I ran r2SCAN calculations in VASP for 15 point defects in crystals that contain hafnium, and the table gives the resulting maximum shift of a host atom and density of states near the Fermi level.

```
crystal     crystal structure                                                     defect  max. shift of a host atom (Å)  DOS within 0.4 eV of the Fermi level (states/eV per atom)
Zr2Hf2CN3                R-3m                 N vacancy (next to 6 Zr), cell of 31 atoms                          0.052                                                       0.27
Hf2TiC3                 P-3m1                           O interstitial, cell of 25 atoms                          0.244                                                       0.13
Hf3CN2                   C2/m                          N-on-C antisite, cell of 24 atoms                          0.025                                                       0.26
Zr2HfAlC4                Pmmm                        Al-on-Hf antisite, cell of 32 atoms                          0.025                                                       0.41
HfH2                   I4/mmm                                H vacancy, cell of 23 atoms                          0.040                                                       0.20
Hf2PtIrSi2             Pmc2_1                 Si vacancy (site 2 of 2), cell of 23 atoms                          0.221                                                       0.45
HfTiN2                   Pmmn                        Hf-on-Ti antisite, cell of 32 atoms                          0.042                                                       0.34
Zr2HfTiN4                Pmm2                 Zr vacancy (site 1 of 2), cell of 31 atoms                          0.112                                                       0.29
HfTaNbC3                 P3m1                               Hf vacancy, cell of 23 atoms                          0.103                                                       0.26
Hf2Mo2C3                  R3m                  C vacancy (site 1 of 3), cell of 27 atoms                          0.172                                                       0.41
HfTiNb2Si4                R3m                               Hf vacancy, cell of 31 atoms                          0.152                                                       0.53
Hf4C3N                  Pm-3m                          N-on-C antisite, cell of 32 atoms                          0.021                                                       0.17
Ba3HfNb2O9             P4/mmm                  O vacancy (site 4 of 4), cell of 29 atoms                          0.026                                                       0.32
HfWCN                    P3m1                           H interstitial, cell of 37 atoms                          0.060                                                       0.32
Zr3Hf2NbN6               P2/m  N vacancy (next to 2 Hf, 2 Nb and 2 Zr), cell of 23 atoms                          0.038                                                       0.31
```

Plotting the density of states near the Fermi level against the maximum shift of a host atom for these crystals gave no clear pattern.